# Crystals of three elements: effective electron mass and band gap

The effective electron mass and band gap in the following table were computed in GPAW 26.7.0 with PBE, for 9 crystals of three elements. I should mention that the geometries were relaxed with rev-vdW-DF2 before these calculations were done. The mean atomic mass needs no calculation of this kind, since it follows from the formula of each crystal.

```
crystal   structure  mean atomic mass (u)  electron mass (mₑ)  band gap (eV)
Sb2TeO2         R3m                 80.62               0.332           0.33
GePSe3         C2/m                 68.10               0.205           0.65
Ge4Se3S          Cc                 69.94               0.244           0.72
Ge2BrN       Pmn2_1                 59.79               0.301           0.83
ZnGeO2       Cmc2_1                 42.50               0.348           1.32
CdPbO2         P4mm                 87.90               0.709           1.46
LiBiO2         P4mm                 61.98               0.623           1.52
GePbO2       Cmc2_1                 77.96               0.349           1.53
CdGe2Br6      P-3m1                 81.90               0.350           2.19
```

The effective electron mass ranges from 0.205 mₑ for GePSe3 to 0.709 mₑ for CdPbO2. Looking down the columns, the crystals with the larger band gap usually also have the larger effective electron mass. Ge4Se3S and Sb2TeO2 go against this. The band gap of Ge4Se3S is larger (0.72 eV against 0.33 eV), but its effective electron mass is smaller than that of Sb2TeO2 (0.244 mₑ against 0.332 mₑ). A further case is GePbO2 compared with CdPbO2. Their band gap values are 1.53 eV and 1.46 eV, so the larger band gap belongs to GePbO2, while their effective electron mass values are 0.349 mₑ and 0.709 mₑ, which means the effective electron mass of GePbO2 is smaller. LiBiO2 and GePbO2 are a useful pair here: almost the same band gap (1.52 eV versus 1.53 eV), but a clearly different effective electron mass (0.623 mₑ versus 0.349 mₑ). Taking the 6 crystals that contain germanium on their own, their effective electron mass averages 0.299 mₑ, against 0.555 mₑ for the rest.